**Crystals that contain sulfur, calculated mean nearest-neighbour distance and band gap**

Calculated mean nearest-neighbour distance and band gap of 8 crystals that contain sulfur (optB86b-vdW, VASP 6.6.1). The mean atomic mass is not calculated but follows from the formula.

| crystal | mean nearest-neighbour distance (Å) | mean atomic mass (u) | band gap (eV) |
|---|---|---|---|
| MgSO (R3m) | 1.89 | 24.12 | 0.00 |
| Ti2FeS4 (spinel) | 2.29 | 39.97 | 0.00 |
| Cr2FeS4 (spinel) | 2.30 | 41.15 | 0.00 |
| SnS2 (CdI2 type) | 2.59 | 60.94 | 1.20 |
| Ge4TeSeSO (Pm) | 2.38 | 68.14 | 0.60 |
| HfTiSe2S2 (P3m1) | 2.53 | 74.74 | 0.00 |
| Ge2TeS (R3m) | 2.73 | 76.23 | 0.56 |
| Sb4Te3S3 (C2/m) | 2.79 | 96.60 | 0.00 |

On the whole, the mean nearest-neighbour distance is larger where the mean atomic mass is higher. The trend does not hold for Ge4TeSeSO and SnS2. Ge4TeSeSO has the higher mean atomic mass, 68.14 u against 60.94 u, but its mean nearest-neighbour distance is smaller, 2.38 Å against 2.59 Å. At 2.79 Å, the mean nearest-neighbour distance of Sb4Te3S3 is the largest mean nearest-neighbour distance in the table. At 1.89 Å, that of MgSO is the smallest mean nearest-neighbour distance.